Calculated volume per atom and density of crystals that contain arsenic

For 13 crystals that contain arsenic, the table gives the volume per atom and density. These are calculated values, obtained with HSE06 in VASP 6.6.1.

| crystal | structure | volume per atom (Å³) | density (g/cm³) |
|---|---|---|---|
| MgIn2SnAs4 | I-42m | 28.0 | 4.986 |
| CdGeAsP | Cc | 23.8 | 5.066 |
| Mg2AuAs | Heusler | 18.6 | 7.166 |
| In2BiAs | P-4m2 | 33.2 | 6.428 |
| GaAs | rock salt | 18.9 | 6.351 |
| ZnGeAs2 | I-42d | 22.7 | 5.258 |
| GaAs | zinc blende | 22.9 | 5.254 |
| InAs | zinc blende | 28.4 | 5.545 |
| Ga2CdSnAs4 | I-42m | 25.5 | 5.453 |
| Al2AsP | Pmn2_1 | 21.6 | 3.069 |
| Ga4SbAs3 | Cmc2_1 | 24.3 | 5.341 |
| B2SbAs | P3m1 | 15.7 | 5.770 |
| AlGa2InAs4 | Amm2 | 24.1 | 4.998 |

Of all the crystals listed, Mg2AuAs has the highest density (7.166 g/cm³) and Al2AsP the lowest (3.069 g/cm³). Across the table, the volume per atom does not follow the density in any obvious way.

Mean atomic mass divided by volume per atom gives the density. In units of u and Å³ this has to be multiplied by 1.6605 to come out in g/cm³. With almost equal density (6.428 g/cm³ for In2BiAs, 6.351 g/cm³ for GaAs (rock salt)), these two still differ clearly in volume per atom: 33.2 Å³ against 18.9 Å³. These calculations do not settle whether each crystal can be made. A few of them have so far been described only on paper.